Results for crystals that contain barium: c-axis lattice thermal conductivity at 300 K, density and mean nearest-neighbour distance

Using Quantum ESPRESSO at the PBEsol level, I obtained the c-axis lattice thermal conductivity at 300 K, density and mean nearest-neighbour distance of 6 crystals that contain barium, as listed below. I obtained the mean atomic mass from the formula of each crystal, not from the calculations.

| crystal | structure | c-axis lattice thermal conductivity at 300 K (W/(m K)) | mean atomic mass (u) | density (g/cm³) | mean nearest-neighbour distance (Å) |
|---|---|---|---|---|---|
| BaClF | P4/nmm | 2.0 | 63.93 | 4.66 | 2.8150 |
| BaCu2S2 | I4/mmm | 1.6 | 65.71 | 5.97 | 2.5328 |
| Ba2SnO4 | I4/mmm | 3.8 | 65.34 | 6.65 | 2.2269 |
| Ba2ZnN2 | I4/mmm | 3.1 | 73.61 | 5.58 | 2.1352 |
| BaTiO3 | R3m | 5.0 | 46.64 | 6.05 | 2.0582 |
| BaBe2N2 | I4/mcm | 5.0 | 36.67 | 4.60 | 1.9024 |

The mean nearest-neighbour distance and the c-axis lattice thermal conductivity at 300 K tend to move in opposite directions: where the mean nearest-neighbour distance is larger, the c-axis lattice thermal conductivity at 300 K is mostly lower. I note an exception in BaClF and BaCu2S2: BaClF has the larger mean nearest-neighbour distance (2.8150 Å, against 2.5328 Å for BaCu2S2), while its c-axis lattice thermal conductivity at 300 K of 2.0 W/(m K) is higher than the 1.6 W/(m K) of BaCu2S2.